### Calculated transverse speed of sound and mean nearest-neighbour distance of crystals that contain nitrogen

Using CP2K 2026.2 at the optB88-vdW level, we obtained the transverse speed of sound and mean nearest-neighbour distance of 9 crystals that contain nitrogen, as listed below.

| crystal | transverse speed of sound (km/s) | mean nearest-neighbour distance (Å) |
|---|---|---|
| HfN (rock salt) | 3.35 | 2.2631 |
| TaN (NiAs type) | 3.69 | 2.2346 |
| NbN (rock salt) | 3.96 | 2.2221 |
| Pt2NCl (P-4m2) | 1.72 | 2.1620 |
| TiN (rock salt) | 5.90 | 2.1254 |
| HgSiPN (P3m1) | 2.51 | 2.0013 |
| GaN (wurtzite) | 4.17 | 1.9741 |
| ZnSiN2 (P3m1) | 4.42 | 1.7905 |
| Hf2CN4 (P-3m1) | 2.00 | 1.7203 |

Among the crystals listed, the largest mean nearest-neighbour distance is found for HfN, at 2.2631 Å, while Hf2CN4 has the smallest, at 1.7203 Å. Comparing the mean nearest-neighbour distance with the transverse speed of sound across the table reveals no clear trend.